### Crystals that contain sulfur compared by band gaps

The following values of the band gaps refer to 18 crystals that contain sulfur and were obtained from LDA calculations performed with Quantum ESPRESSO 7.5. All structures used here were previously relaxed with r2SCAN+D3(BJ). Unlike the other columns, the mean atomic mass is obtained from the formula alone and not from the calculations.

```
crystal    structure  band gap (eV)  mean atomic mass (u)
Nb4Se3S5        P3m1           0.00                    64
W4TeSe3S4         Pm           0.74                   102
NbMoS4         P-6m2           0.00                    53
HgPbS2           R3m           0.26                   118
SnSeS         P6_3mc           0.58                    77
ZrSnSe2S2         Pm           0.00                    72
Hg2SO4          P2/c           1.89                    71
HfSeS           P3m1           0.24                    97
Mo4Se7S           Cm           0.80                    81
Zn2SO4          P2/c           2.50                    32
Sb4Se3S3      Pmc2_1           0.85                    82
TiZnAs2S8         C2           0.30                    43
TaMo3TeS7         Cm           0.00                    68
Pt2Se3S           Pm           0.00                   110
NbMoS4            Cm           0.00                    53
HfMoS4         P-6m2           0.00                    67
Ta2ReMoS8         Cm           0.00                    75
W5Se4S6           Cm           0.94                    95
```

The mean atomic mass does not appear to follow the band gap in any systematic way for the crystals listed here.